### Crystals of space group P-3m1 that contain carbon: lattice parameter a and c-axis product of resistivity and mean free path

We ran PBE calculations in VASP 6.6.1 for 7 crystals of space group P-3m1 that contain carbon. The table shows the resulting lattice parameter a and c-axis product of resistivity and mean free path.

```
crystal   a (Å)  c-axis product of resistivity and mean free path (×10⁻¹⁶ Ω m²)
Ti2CrCN2  3.019                                                           14.60
TiNb2CN2  3.102                                                            6.88
HfNb2CN2  3.179                                                            9.07
ZrNb2CN2  3.184                                                            8.61
HfTaC2    3.203                                                           14.18
HfTa2C3   3.204                                                           11.56
Zr2TaC3   3.268                                                           12.99
```

The c-axis product of resistivity and mean free path is largest for Ti2CrCN2, with 14.60 ×10⁻¹⁶ Ω m², and smallest for TiNb2CN2, with 6.88 ×10⁻¹⁶ Ω m². We see no clear link between the c-axis product of resistivity and mean free path and the lattice parameter a here.

The series TiNb2CN2 6.88 ×10⁻¹⁶ Ω m², ZrNb2CN2 8.61 ×10⁻¹⁶ Ω m², HfNb2CN2 9.07 ×10⁻¹⁶ Ω m² shows the c-axis product of resistivity and mean free path increasing steadily down the group. For the 3 crystals that contain niobium, the c-axis product of resistivity and mean free path averages 8.19 ×10⁻¹⁶ Ω m². The remaining crystals average 13.33 ×10⁻¹⁶ Ω m².